This entry gives the calculated density of states near the Fermi level and formation energy for 9 crystals that contain cadmium, obtained with PBE in GPAW.

| crystal | DOS within 0.2 eV of the Fermi level (states/eV per atom) | formation energy (eV/atom) |
|---|---|---|
| InCd2P (Cmcm) | 0.242 | 0.06 |
| Cd3NiS4 (Amm2) | 0.372 | -0.47 |
| Zn4CdTe4Se (P4mm) | 0.351 | 0.00 |
| MgCd3 (P-6m2) | 0.354 | -0.03 |
| CdPbSeS (P4/mmm) | 0.148 | -0.44 |
| HfCdAu2Sn2 (R3m) | 0.240 | -0.26 |
| In2Cd3 (P-3m1) | 0.403 | 0.06 |
| Cd2BiCl (P-6m2) | 0.265 | -0.31 |
| LuCdGe (P6_3mc) | 0.363 | -0.34 |

No clear pattern connects the formation energies in this table with the densities of states near the Fermi level.